The following 15 crystals that contain hafnium are listed with their bulk modulus, elastic constant C33 and density, as calculated with SevenNet-0 in the program SevenNet.

| crystal | bulk modulus (GPa) | C33 (GPa) | density (g/cm³) |
|---|---|---|---|
| ZrHfSn2O6 (R3m) | 94.5 | 121 | 6.70 |
| Ba2ZrHfO6 (P4/mmm) | 157.2 | 295 | 7.03 |
| Ba2HfNbO6 (P4/mmm) | 153.8 | 278 | 7.30 |
| HfSnCO (R3m) | 64.5 | 84 | 7.62 |
| ZrHfTi2N4 (P4mm) | 300.1 | 437 | 8.03 |
| Hf2TiP2O (I4/mmm) | 146.1 | 254 | 8.33 |
| HfTi2MoN4 (P4mm) | 264.0 | 397 | 8.59 |
| HfVMoC2 (R3m) | 244.0 | 405 | 9.41 |
| Zr2Hf2NbN5 (R3m) | 278.7 | 352 | 9.87 |
| Hf2TeN2 (P-3m1) | 146.2 | 214 | 10.40 |
| HfTiTaCo9 (P4mm) | 179.0 | 214 | 10.66 |
| Hf3Fe3Ge2Pb (P-62m) | 102.8 | 130 | 11.78 |
| Hf2CO (P-3m1) | 184.1 | 283 | 13.01 |
| Hf2CN (P4/mmm) | 255.8 | 510 | 13.14 |
| Hf3TaW2N6 (P-6) | 231.6 | 474 | 13.84 |

Of the crystals in the table, ZrHfTi2N4 has the highest bulk modulus at 300.1 GPa, and HfSnCO has the lowest, at 64.5 GPa. There is a tendency for a higher bulk modulus to go with a higher elastic constant C33. The trend does not hold everywhere. Compared with Hf3TaW2N6, Zr2Hf2NbN5 has a higher bulk modulus (278.7 GPa against 231.6 GPa), but its elastic constant C33 is lower (352 GPa against 474 GPa). Likewise, the elastic constant C33 of ZrHfTi2N4 is lower than that of Hf2CN (437 GPa and 510 GPa), even though ZrHfTi2N4 has a higher bulk modulus (300.1 GPa and 255.8 GPa). Grouping the table shows a mean bulk modulus of 246.1 GPa among the 6 crystals that contain nitrogen and of 147.3 GPa among the remainder.